Calculated effective hole mass and band gap of crystals that contain tantalum

Listed here are 6 crystals that contain tantalum together with their effective hole mass and band gap. The calculations used PBE as implemented in CP2K. The crystal structures were relaxed beforehand with LDA. Unlike the other columns, the mean atomic mass needs no calculation beyond the formula.

| crystal | structure | mean atomic mass (u) | hole mass (mₑ) | band gap (eV) |
|---|---|---|---|---|
| TaSn2BiO6 | I4/m | 72.33 | 0.5 | 1.06 |
| TaVO5 | Pm | 44.56 | 1.9 | 0.82 |
| Ta2NbVO10 | Pm | 47.55 | 1.9 | 0.88 |
| TaNbO5 | Pm | 50.55 | 2.0 | 2.04 |
| TaSbO5 | Pm | 54.67 | 2.1 | 1.48 |
| TaNbO5 | Pmc2_1 | 50.55 | 4.6 | 2.71 |

Of all entries, TaNbO5 (Pmc2_1) has the largest band gap (2.71 eV) and TaVO5 the smallest (0.82 eV). Crystals with a larger band gap mostly have a larger effective hole mass as well. Compare TaSn2BiO6 with TaVO5. TaSn2BiO6 has the larger band gap, 1.06 eV against 0.82 eV, and still its effective hole mass of 0.5 mₑ is smaller than the 1.9 mₑ of TaVO5.